### Films with (10-10) faces, with calculated density of states near the Fermi level and work function

This table lists the density of states near the Fermi level and work function of 8 films with (10-10) faces. All values were calculated with AM05 in SIESTA 5.4.2. Before these calculations, all structures had been relaxed with PBE.

```json
[
  {"crystal": "HfN(10-10)", "crystal structure": "NiAs type", "film": "8.2 Å", "DOS within 0.2 eV of the Fermi level (states/eV per atom)": 0.35, "work function (eV)": 3.062},
  {"crystal": "TaN(10-10)", "crystal structure": "P-62m", "film": "15.1 Å", "DOS within 0.2 eV of the Fermi level (states/eV per atom)": 0.35, "work function (eV)": 3.380},
  {"crystal": "Li2Ga4PtRh(10-10)", "crystal structure": "R-3m", "film": "5.0 Å", "DOS within 0.2 eV of the Fermi level (states/eV per atom)": 0.43, "work function (eV)": 3.667},
  {"crystal": "MgIn5(10-10)", "crystal structure": "P-62m", "film": "10.1 Å", "DOS within 0.2 eV of the Fermi level (states/eV per atom)": 0.47, "work function (eV)": 3.758},
  {"crystal": "NbReSi(10-10)", "crystal structure": "P-62m", "film": "17.9 Å", "DOS within 0.2 eV of the Fermi level (states/eV per atom)": 0.56, "work function (eV)": 4.191},
  {"crystal": "TiTaB2(10-10)", "crystal structure": "R-3m", "film": "4.7 Å", "DOS within 0.2 eV of the Fermi level (states/eV per atom)": 0.61, "work function (eV)": 3.428},
  {"crystal": "FePd(10-10)", "crystal structure": "R-3m", "film": "6.3 Å", "DOS within 0.2 eV of the Fermi level (states/eV per atom)": 0.87, "work function (eV)": 4.573},
  {"crystal": "YRe2(10-10)", "crystal structure": "P6_3/mmc", "film": "4.7 Å", "DOS within 0.2 eV of the Fermi level (states/eV per atom)": 0.94, "work function (eV)": 2.401}
]
```

In this table the density of states near the Fermi level and the work function show no clear relation. FePd(10-10) has the largest work function in the table, at 4.573 eV. The smallest work function belongs to YRe2(10-10), at 2.401 eV.